**Estimated Vickers hardness and elastic constant C11 of crystals that contain carbon**

We calculated the estimated Vickers hardness and elastic constant C11 of 9 crystals that contain carbon with PBE, using the unnamed code. The table collects the results.

| crystal | structure | estimated Vickers hardness (GPa) | C11 (GPa) |
|---|---|---|---|
| GeSn4C3 | P-43m | 8.19 | 142.5 |
| Si5C | P3m1 | 9.39 | 162.6 |
| SiSn3C4 | P-43m | 15.04 | 232.5 |
| Si5GeC4 | I-4 | 21.03 | 322.7 |
| Si4SnC5 | I-4m2 | 23.14 | 432.8 |
| GeSnC6 | P-42m | 25.10 | 361.9 |
| SiC | R3m | 28.04 | 483.1 |
| SnC7 | P-43m | 29.19 | 501.6 |
| SiC7 | P3m1 | 50.43 | 789.8 |

Crystals with a higher elastic constant C11 mostly have a higher estimated Vickers hardness too. Si4SnC5 and GeSnC6 go against this. Si4SnC5 has the higher elastic constant C11, 432.8 GPa to 361.9 GPa, while its estimated Vickers hardness of 23.14 GPa is lower than the 25.10 GPa of GeSnC6. The estimated Vickers hardness ranges from 8.19 GPa for GeSn4C3 up to 50.43 GPa for SiC7.